Calculations with PET-OMat-S in UPET were carried out for 7 silver-doped crystals. The table gives the resulting substitution energy, distance to the site's neighbours and change in volume per atom.

| crystal | crystal structure | defect | substitution energy (eV) | mean distance to neighbours (Å) | change in volume (%) |
|---|---|---|---|---|---|
| SrF2 | fluorite | Ag-doped, cell of 24 atoms | 8.9 | 2.49 | -1.42 |
| CoNi3Si8 | Cmmm | Ag-doped, cell of 24 atoms | 3.2 | 2.51 | 4.17 |
| ZnCd3Se2S2 | P3m1 | Ag-doped, cell of 32 atoms | 1.3 | 2.63 | 0.98 |
| Al2Cu | I4/mcm | Ag-doped, cell of 24 atoms | 0.7 | 2.66 | 2.57 |
| Cu3N | ReO3 type | Ag-doped, cell of 32 atoms | 0.7 | 2.07 | 1.80 |
| LuInAu2 | Heusler | Ag-doped, cell of 32 atoms | 0.6 | 3.02 | 0.11 |
| Cu3AsS4 | P-43m | Ag-doped, cell of 32 atoms | 0.5 | 2.49 | 1.79 |

The table does not suggest any clear connection between the substitution energy and the change in volume per atom. All defects are taken as neutral. Their energies are given for exchange of atoms with the pure elements.